Using the unnamed code at the r2SCAN level, we obtain the band gap, bulk modulus and volume per atom of 12 crystals of space group Imm2, listed in the table.

| crystal | band gap (eV) | bulk modulus (GPa) | volume per atom (Å³) |
|---|---|---|---|
| LuYAl2O6 | 5.133 | 209 | 10.0 |
| SiGeSn2O8 | 2.562 | 225 | 10.3 |
| Zn3SeS2 | 2.314 | 74 | 20.6 |
| Al2GaP3 | 1.917 | 90 | 20.5 |
| Al2GaAsP2 | 1.773 | 85 | 21.2 |
| Sr2Ca2As2O | 1.471 | 53 | 25.1 |
| Al2InSb3 | 1.280 | 52 | 31.2 |
| Sr2Ca2Sb2O | 1.246 | 44 | 28.4 |
| Sr2Ca2Bi2O | 1.185 | 39 | 29.4 |
| AlGaBSb3 | 0.215 | 65 | 25.3 |
| Ag4Au4Sn | 0.000 | 114 | 18.0 |
| CuSi2P3 | 0.000 | 106 | 17.9 |

The bulk modulus spans from 39 GPa for Sr2Ca2Bi2O to 225 GPa for SiGeSn2O8. Sorting by volume per atom, we find that the bulk modulus mostly falls as the volume per atom rises. SiGeSn2O8 departs from this tendency. Its volume per atom is larger than that of LuYAl2O6 (10.3 Å³ against 10.0 Å³), but its bulk modulus is higher (225 GPa against 209 GPa). The bulk modulus falls steadily through the series Sr2Ca2As2O 53 GPa, Sr2Ca2Sb2O 44 GPa, Sr2Ca2Bi2O 39 GPa, in which one element descends its group. The 3 crystals that contain calcium have a mean bulk modulus of 45 GPa, and the others have one of 113 GPa.